Below are calculated values of the density, minimum optical phonon frequency and mean nearest-neighbour distance for 16 crystals of space group R3m. The method throughout was rigid-ion Morse, run in LAMMPS. The mean atomic mass given in the table is simply taken from the formula of each crystal.

| crystal | density (g/cm³) | mean atomic mass (u) | min. optical phonon at Γ (cm⁻¹) | mean nearest-neighbour distance (Å) |
|---|---|---|---|---|
| MgTiO3 | 3.50 | 24 | 96 | 1.934 |
| MgSc2O4 | 3.37 | 25 | 125 | 2.035 |
| Si3SnO8 | 2.33 | 28 | −170 | 1.630 |
| Sc2O3 | 3.62 | 28 | 162 | 2.078 |
| MgCoO2 | 3.96 | 29 | 72 | 1.985 |
| ZrSi2GeO8 | 2.24 | 29 | −154 | 1.650 |
| MgZnO2 | 4.25 | 30 | 112 | 1.968 |
| Si2GeSnO8 | 2.52 | 31 | −126 | 1.642 |
| Mg2Zn3O5 | 4.56 | 32 | 54 | 1.966 |
| CaZnFe4O8 | 4.97 | 33 | 149 | 1.957 |
| Zn3SiO5 | 4.87 | 34 | −134 | 1.784 |
| MgZn3GeO6 | 5.30 | 35 | 60 | 1.942 |
| CaZn3O4 | 4.74 | 38 | 28 | 1.980 |
| MgZn6O7 | 5.35 | 38 | 41 | 1.964 |
| SiGeSn2O8 | 2.73 | 39 | −44 | 1.705 |
| ZnO | 5.80 | 41 | 63 | 1.962 |

The highest minimum optical phonon frequency in the table belongs to Sc2O3 (162 cm⁻¹), and the lowest to Si3SnO8 (−170 cm⁻¹). Minimum optical phonon frequency and mean nearest-neighbour distance broadly go together here: a higher minimum optical phonon frequency usually comes with a larger mean nearest-neighbour distance. MgTiO3 goes against this: its minimum optical phonon frequency is higher than that of CaZn3O4 (96 cm⁻¹ against 28 cm⁻¹), yet its mean nearest-neighbour distance is smaller (1.934 Å against 1.980 Å). CaZnFe4O8 and MgCoO2 also break the pattern. Although CaZnFe4O8 has a higher minimum optical phonon frequency than MgCoO2 (149 cm⁻¹ and 72 cm⁻¹ respectively), its mean nearest-neighbour distance is smaller: 1.957 Å, compared with 1.985 Å. Mean minimum optical phonon frequency: −126 cm⁻¹ for the 5 crystals that contain silicon, 87 cm⁻¹ for all the others. A minus sign on a phonon frequency in this table marks it as imaginary, and a structure with such a frequency is not stable in this form.